The table lists the ionisation energy and band gap of 10 single layers, calculated with HSE06 in VASP. The crystal structures had been relaxed beforehand with r2SCAN+rVV10.

| crystal | ionisation energy (eV) | band gap (eV) |
|---|---|---|
| SnSb2Te4 | 5.06 | 0.9 |
| Tl2O | 5.18 | 1.4 |
| PbSb2Te4 | 5.36 | 1.1 |
| GeBi2Te4 | 5.49 | 1.4 |
| Bi4Sb2Te8S | 5.50 | 1.1 |
| PbBi2Te4 | 5.73 | 1.4 |
| SnO | 5.95 | 3.4 |
| TiGeO3 | 6.36 | 2.7 |
| Hf2TiS6 | 6.75 | 1.6 |
| PbIF | 7.17 | 3.2 |

As a tendency, crystals whose ionisation energy is higher also have a larger band gap. A counterexample is Bi4Sb2Te8S, whose ionisation energy of 5.50 eV is higher than the 5.18 eV of Tl2O, while its band gap, 1.1 eV, is smaller than the 1.4 eV found for Tl2O. The mean ionisation energy is 5.43 eV for the 5 crystals that contain tellurium and 6.28 eV for all others. At the extremes of ionisation energy stand PbIF with 7.17 eV and SnSb2Te4 with 5.06 eV.